Calculated values: maximum atomic spin moments of crystals that contain titanium

The following 9 crystals that contain titanium are shown with maximum atomic spin moments. The calculations used HSEsol and were run in VASP. The geometries come from an earlier relaxation with PBE. The mean atomic mass is fixed by the formula. It is not an output of the calculations.

| crystal | structure | mean atomic mass (u) | max. spin moment of an atom (μB) |
|---|---|---|---|
| Ti2MnNiO6 | R3 | 30.54 | 4.50 |
| Na2Ti3Cl8 | R-3m | 36.40 | 1.64 |
| HfTiV2O8 | Pm | 38.02 | 1.05 |
| TiBrCl | P4/nmm | 54.41 | 1.74 |
| KTiS2 | R-3m | 37.77 | 0.90 |
| TiVO4 | Pmn2_1 | 27.13 | 0.97 |
| HfTi2VO8 | Pm | 37.76 | 0.98 |
| MgTi2CoO6 | R3 | 27.50 | 2.70 |
| TiVO4 | Pmc2_1 | 27.13 | 1.04 |

In this table, the maximum atomic spin moment does not clearly track the mean atomic mass. The mean maximum atomic spin moment is 1.01 μB for the 4 crystals that contain vanadium and 2.30 μB for the rest. Whether every crystal here can be made is not shown by such calculations. Some exist only on paper.